Computed electron affinity and ionisation energy of sheets that contain molybdenum

Listed here are 10 sheets that contain molybdenum with their electron affinity and ionisation energy. These are calculated values, obtained with HSE06@PBE in GPAW 26.7.0, not measurements. The crystal structures were relaxed beforehand with PBE+D3(BJ), a different method from the one used for the values here.

| crystal | form | electron affinity (eV) | ionisation energy (eV) |
|---|---|---|---|
| Ta2Mo2O11 | single layer | 5.312 | 9.8 |
| ZrMo2O8 | 2 layers | 4.963 | 10.0 |
| CdMoTeO6 | 2 layers | 4.442 | 8.9 |
| MoS2 | 3 layers | 3.952 | 5.5 |
| Mo2Se3S | 2 layers | 3.872 | 5.5 |
| WMoS4 | single layer | 3.620 | 6.0 |
| Mo2SeS3 | single layer | 3.618 | 5.9 |
| W2MoS6 | single layer | 3.523 | 6.0 |
| WMoTe4 | 3 layers | 3.514 | 4.7 |
| MoSe2 | single layer | 3.359 | 5.4 |

Among these crystals the electron affinity is largest for Ta2Mo2O11 and smallest for MoSe2, with values of 5.312 eV and 3.359 eV. As a rule, crystals with a larger electron affinity also have a higher ionisation energy, though the tendency is not strict. One exception is MoS2. Its electron affinity is larger than that of W2MoS6 (3.952 eV against 3.523 eV), yet its ionisation energy is lower (5.5 eV against 6.0 eV). Averaged over the 3 crystals that contain oxygen, the electron affinity is 4.906 eV, compared with 3.637 eV for the rest.